### Table: density of states near the Fermi level, work function and maximum atomic spin moment of films with (111) faces that contain cobalt

The table lists density of states near the Fermi level, work function and maximum atomic spin moment for 8 films with (111) faces that contain cobalt, calculated with PBEsol in GPAW 26.7.0.

```
crystal        crystal structure                     film  DOS within 0.2 eV of the Fermi level (states/eV per atom)  work function (eV)  max. spin moment of an atom (μB)
Co3W2Si4(111)                  –    9 Å, W at the surface                                                        0.4               4.361                             0.343
CoCu3(111)            Cu3Au type                    4.1 Å                                                        1.2               4.938                             1.564
CoCu2(111)              fluorite                   15.6 Å                                                        1.7               4.925                             1.574
Co2Ru3(111)                    –  11 Å, Co at the surface                                                        1.2               4.888                             1.688
Co(111)                      fcc                   12.0 Å                                                        0.9               5.205                             1.739
CoPt(111)                      –   8 Å, Pt at the surface                                                        0.9               5.435                             1.784
Co3Pt(111)            Cu3Au type                    6.2 Å                                                        1.3               5.289                             1.849
FeCo3(111)            Cu3Au type                    6.0 Å                                                        1.0               5.181                             2.622
```

Knowing the maximum atomic spin moment of a crystal here says little about its density of states near the Fermi level. The density of states near the Fermi level spans 0.4 states/eV per atom (Co3W2Si4(111)) to 1.7 states/eV per atom (CoCu2(111)).